The following table holds calculated lattice parameter b, density of states near the Fermi level, lattice parameter a and density for 6 crystals of space group Cmme that contain arsenic. We run all calculations with PBE in VASP 6.6.1.

| crystal | b (Å) | DOS within 0.2 eV of the Fermi level (states/eV per atom) | a (Å) | density (g/cm³) |
|---|---|---|---|---|
| Zn3BiAs | 9.26 | 0.3 | 7.82 | 6.6 |
| Mg3BiAs | 9.90 | 0.3 | 8.42 | 4.3 |
| Cd3BiAs | 10.33 | 0.3 | 8.27 | 6.9 |
| Cd3SbAs | 9.78 | 0.3 | 8.75 | 6.1 |
| Hg3BiAs | 10.81 | 0.3 | 6.50 | 10.2 |
| Cd3AsP | 9.19 | 0.2 | 8.78 | 5.7 |

Most crystals that have a larger lattice parameter a show a lower density. Compare Cd3BiAs with Zn3BiAs: Cd3BiAs has the larger lattice parameter a, 8.27 Å against 7.82 Å, while its density of 6.9 g/cm³ is higher than the 6.6 g/cm³ of Zn3BiAs. For the 3 crystals that contain cadmium, the mean lattice parameter a is 8.60 Å. For all others it is 7.58 Å. Along Zn3BiAs 7.82 Å, Cd3BiAs 8.27 Å, Hg3BiAs 6.50 Å, where one element moves down its group, the lattice parameter a goes up at some steps and down at others. Of all crystals in the table, Cd3AsP has the largest lattice parameter a (8.78 Å) and Hg3BiAs the smallest (6.50 Å).